### Films that contain gallium: band gap, electron affinity and ionisation energy

Here are band gap, electron affinity and ionisation energy for 12 films that contain gallium. The calculations used r2SCAN and were carried out in GPAW. Before these calculations, all structures had been relaxed with PBEsol.

```
crystal              crystal structure                     film  band gap (eV)  electron affinity (eV)  ionisation energy (eV)
AlGaInP3(11-20)                   P3m1                    5.9 Å          0.796                    4.90                     5.7
Ga2InP3(010)                      Imm2                   11.8 Å          1.147                    4.41                     5.6
Al2GaP3(100)                     I-4m2                    7.7 Å          1.635                    4.29                     5.9
AlGa2P3(100)                     I-4m2                    7.7 Å          1.561                    4.22                     5.8
Ga2BiSb(110)                         –   9 Å, Sb at the surface          0.472                    4.13                     4.6
GaAlAs2(11-20)                     R3m                    8.0 Å          1.359                    4.11                     5.5
Ga5Sb2P3(110)                        –  10 Å, Sb at the surface          0.148                    4.10                     4.3
AgGaS2(110)                      I-42d                   10.0 Å          2.096                    4.08                     6.2
Al2GaIn2P5(010)                     Cm                    7.9 Å          1.675                    4.08                     5.8
Ga2AsP(100)                     Pmn2_1                    7.9 Å          1.376                    4.06                     5.4
Al4Ga2Bi3Sb3(11-20)                  –   9 Å, Bi at the surface          0.720                    3.80                     4.5
Al2GaAs2P(11-20)                  P3m1                    4.0 Å          2.205                    3.66                     5.9
```

The ionisation energy ranges from 4.3 eV for Ga5Sb2P3(110) to 6.2 eV for AgGaS2(110). The ionisation energies mostly follow the band gaps. A crystal with a larger band gap usually has a higher ionisation energy. Ga2AsP(100) and AlGaInP3(11-20) run against this tendency. The band gap of Ga2AsP(100) is larger, at 1.376 eV against 0.796 eV. Yet its ionisation energy is lower, at 5.4 eV against 5.7 eV.